Calculated values of maximum zone-centre phonon frequency without LO shift and formation energy for crystals that contain lead

The following table reports calculated maximum zone-centre phonon frequency without LO shift and formation energy for 9 crystals that contain lead, obtained with SevenNet-0 in SevenNet.

```
crystal      structure  max. phonon at Γ, no LO shift (cm⁻¹)  formation energy (eV/atom)
Sr2MgPb2O7     P-42_1m                                   599                      -1.811
K4AuPd3Pb4        C222                                   139                      -0.224
SiPbC2             R3m                                   694                       0.912
TiSnPb2O6         P4mm                                   813                      -1.888
MnPb3Te2Se2         Pm                                   178                      -0.392
ZrRuPb2O6        Fm-3m                                   753                      -1.681
SnPb3Te3Se      P4/mmm                                   112                      -0.434
SrDyPbSbO6       F-43m                                   776                      -2.285
CaNbSnPbO6       F-43m                                   755                      -2.027
```

Among the crystals considered, SiPbC2 has the highest formation energy (0.912 eV/atom), whereas SrDyPbSbO6 has the lowest formation energy (-2.285 eV/atom). In general, the maximum zone-centre phonon frequency without LO shift decreases as the formation energy increases, so that a higher formation energy mostly goes with a lower maximum zone-centre phonon frequency without LO shift. This trend is not without exceptions. SiPbC2 has a higher formation energy than SnPb3Te3Se (0.912 eV/atom against -0.434 eV/atom), yet its maximum zone-centre phonon frequency without LO shift is higher (694 cm⁻¹ against 112 cm⁻¹). Separating the 5 crystals that contain oxygen from the rest gives mean values of the formation energy of -1.938 eV/atom and -0.034 eV/atom, respectively.